**Computed formation energy, band gap, volume per atom and density for a set of crystals that contain hafnium**

The table below lists the formation energy, band gap, volume per atom and density of 6 crystals that contain hafnium. All values were calculated with WC using GPAW.

| crystal | formation energy (eV/atom) | band gap (eV) | volume per atom (Å³) | density (g/cm³) |
|---|---|---|---|---|
| HfCu (CsCl type) | −0.1013 | 0.00 | 16.44 | 12.222 |
| Zr2HfTiN2 (Amm2) | −1.3602 | 0.00 | 14.68 | 8.234 |
| HfTi2C3 (P-3m1) | −0.8996 | 0.00 | 10.77 | 7.971 |
| HfSnS4 (Imma) | −0.9591 | 0.32 | 22.90 | 5.141 |
| CaHfS3 (R32) | −1.7679 | 1.60 | 22.95 | 4.556 |
| Ca2ZrHfS6 (R3) | −1.7684 | 1.48 | 23.07 | 3.903 |

There is a tendency in the table for the volume per atom to be larger where the band gap is larger. CaHfS3 and Ca2ZrHfS6 are one example that goes against this tendency. CaHfS3 has the larger band gap (1.60 eV against 1.48 eV), but its volume per atom is smaller: 22.95 Å³ against 23.07 Å³.